### Table of volume per atom and band gap for crystals of two elements

Below you'll find 12 crystals of two elements with their volume per atom and band gap. These are calculated values. The method was rVV10, run in the unnamed plane-wave code. Mean atomic mass needs no calculation here. The formula alone gives it.

| crystal | structure | mean atomic mass (u) | volume per atom (Å³) | band gap (eV) |
|---|---|---|---|---|
| CO2 | R-3c | 14.67 | 13.95 | 6.29 |
| NiSe2 | CdI2 type | 72.21 | 19.05 | 0.00 |
| NbS2 | R3m | 52.34 | 20.02 | 0.00 |
| MgCl2 | R-3m | 31.74 | 22.41 | 5.14 |
| Tl2O | R-3m | 141.59 | 23.88 | 0.40 |
| Sn2S3 | Pnma | 66.72 | 24.52 | 0.50 |
| InSe | C2/m | 96.90 | 27.90 | 0.59 |
| Bi2Se3 | Pnma | 130.97 | 29.61 | 0.84 |
| PbSe | rock salt | 143.09 | 30.40 | 0.36 |
| Ge2Te3 | P-31m | 105.61 | 30.84 | 0.00 |
| SnTe2 | CdI2 type | 124.64 | 32.83 | 0.00 |
| PbI2 | P6_3mc | 153.67 | 42.81 | 1.98 |

I see no clear relation between mean atomic mass and band gap in this table.